The table below lists the surface energy, band gap and mean nearest-neighbour distance of 12 films with (110) faces that contain sulfur, calculated with PBE in GPAW 26.7.0.

| crystal | crystal structure | film | surface energy (J/m²) | band gap (eV) | mean nearest-neighbour distance (Å) |
|---|---|---|---|---|---|
| BaS(110) | rock salt | 6.8 Å | 0.723 | 1.181 | 3.145 |
| SrS(110) | rock salt | 10.7 Å | 0.828 | 1.960 | 2.945 |
| PbS(110) | rock salt | 6.4 Å | 0.564 | 0.000 | 2.914 |
| YPbPS(110) | P4/mmm | 5.8 Å | 0.402 | 0.319 | 2.745 |
| MgSnPb4S6(110) | P2/m | 3.6 Å | 0.382 | 0.267 | 2.609 |
| CdBiS2Br(110) | C2/m | 7.8 Å | 0.217 | 1.989 | 2.590 |
| CdS(110) | zinc blende | 18.8 Å | 0.356 | 1.326 | 2.531 |
| AgGaS2(110) | I-42d | 6.1 Å | 0.358 | 1.881 | 2.321 |
| LiGaS2(110) | I-42d | 10.0 Å | 0.488 | 2.731 | 2.304 |
| GaCuS2(110) | I-42d | 9.5 Å | 0.417 | 1.219 | 2.279 |
| LiPS3(110) | C2/m | 5.6 Å | 0.051 | 2.087 | 2.125 |
| BeS(110) | zinc blende | 10.3 Å | 0.620 | 2.935 | 2.071 |

The largest band gap in the table belongs to BeS(110) (2.935 eV), the smallest to PbS(110) (0.000 eV). In general, a larger band gap goes with a smaller mean nearest-neighbour distance, although the trend is not strict. One counterexample is CdBiS2Br(110), whose band gap of 1.989 eV is larger than that of GaCuS2(110) (1.219 eV). Its mean nearest-neighbour distance of 2.590 Å is nevertheless larger than the 2.279 Å found for GaCuS2(110). Splitting the table by whether the crystals contain lead gives a mean band gap of 0.195 eV for those 3 and 1.923 eV for the rest.